Below are 6 sheets that contain selenium with their electron affinity, effective electron mass and minimum direct gap. All values come from LDA calculations run in PySCF. Structure relaxation was done earlier, with PBE+D3(BJ).

| crystal | form | electron affinity (eV) | electron mass (mₑ) | minimum direct gap (eV) |
|---|---|---|---|---|
| WMoSe4 | 2 layers | 3.958 | 0.616 | 1.31 |
| Sn2SeS3 | 3 layers | 5.540 | 0.358 | 1.12 |
| BiSb3Te4Se2 | single layer | 4.544 | 0.095 | 1.00 |
| As2Se3 | 2 layers | 4.465 | 0.143 | 0.75 |
| GeSn3Se8 | single layer | 5.799 | 0.344 | 0.48 |
| Bi2Sb2Te5Se | 3 layers | 4.797 | 0.081 | 0.31 |

Sorting by effective electron mass roughly sorts by minimum direct gap too: a larger effective electron mass mostly goes with a larger minimum direct gap. GeSn3Se8 goes against this tendency. Its effective electron mass is larger than that of BiSb3Te4Se2 (0.344 mₑ against 0.095 mₑ), yet its minimum direct gap is smaller (0.48 eV against 1.00 eV). WMoSe4 has the largest effective electron mass, at 0.616 mₑ. Bi2Sb2Te5Se has the smallest, at 0.081 mₑ.